Calculated volume per atom, density of states near the Fermi level and density for crystals that contain silicon

For this report, 12 crystals that contain silicon were studied. Their volume per atom, density of states near the Fermi level and density, as calculated with rVV10 in VASP 6.6.1, are shown in the table. The mean atomic mass does not come from the calculations, since it is fixed by the chemical formula.

| crystal | structure | volume per atom (Å³) | mean atomic mass (u) | DOS within 0.2 eV of the Fermi level (states/eV per atom) | density (g/cm³) |
|---|---|---|---|---|---|
| MoSi2 | I4/mmm | 13.8 | 50.7 | 0.09 | 6.1 |
| PtSi | Pnma | 15.9 | 111.6 | 0.25 | 11.6 |
| Ti2TaSi4Ge2 | C222 | 15.3 | 59.4 | 0.32 | 6.5 |
| Ni3PtSi4 | Pm | 13.3 | 60.4 | 0.32 | 7.5 |
| Ti2MoSi4Ge2 | C222 | 14.8 | 49.9 | 0.33 | 5.6 |
| CoSi2 | fluorite | 13.0 | 38.4 | 0.36 | 4.9 |
| NbSi2 | Cmcm | 15.5 | 49.7 | 0.44 | 5.3 |
| HfSiGe2 | P-4m2 | 25.8 | 88.0 | 0.45 | 5.7 |
| PtSi | rock salt | 16.7 | 111.6 | 0.45 | 11.1 |
| Hf3Co3Si2Ge | P-6 | 14.9 | 93.5 | 0.68 | 10.4 |
| LaNi2Si2 | I4/mmm | 16.7 | 62.5 | 0.77 | 6.2 |
| V3Si | Pm-3n | 13.1 | 45.2 | 1.57 | 5.7 |

There is a general tendency for the mean atomic mass and the volume per atom to rise together, so a higher mean atomic mass usually comes with a larger volume per atom. Ni3PtSi4 and NbSi2 go against this tendency. Ni3PtSi4 has the higher mean atomic mass of the two (60.4 u against 49.7 u), but its volume per atom (13.3 Å³) is smaller than that of NbSi2 (15.5 Å³). Another case that does not fit is the comparison of PtSi (Pnma) with HfSiGe2. Here PtSi (Pnma) reaches a higher mean atomic mass of 111.6 u, compared with 88.0 u for HfSiGe2, and yet its volume per atom of 15.9 Å³ is smaller than the 25.8 Å³ of HfSiGe2.